### A table of band gap and effective electron mass for crystals that contain zinc

The band gap and effective electron mass in this table came from PBEsol calculations run in VASP, one for each of the 7 crystals that contain zinc. We did not relax the structures in these runs. That had been done beforehand with PBE. We should keep in mind that calculations of this kind do not settle whether all of these crystals can be made. Some are known only on paper.

```
crystal,band gap (eV),electron mass (mₑ)
ZnCdSnO4 (Pmma),0.31,0.14
MgZn7O8 (Pm),0.86,0.16
MgZnCdTe3 (P3m1),0.89,0.09
ZnBe3Te2S2 (R3m),1.56,0.25
Mg4ZnO5 (I4/mmm),2.51,0.33
MgZnGe2O6 (R3),2.64,0.26
Sc2ZnO4 (spinel),2.89,0.41
```

Of all the crystals, Sc2ZnO4 had the largest band gap, 2.89 eV, and ZnCdSnO4 had the smallest band gap, 0.31 eV. As a tendency rather than a strict rule, the crystals with the larger effective electron masses also had the larger band gaps. ZnCdSnO4 and MgZnCdTe3 were among the cases that broke the trend. With 0.14 mₑ, ZnCdSnO4 had an effective electron mass that was larger than the 0.09 mₑ of MgZnCdTe3, and still its band gap of 0.31 eV was smaller than the 0.89 eV of MgZnCdTe3.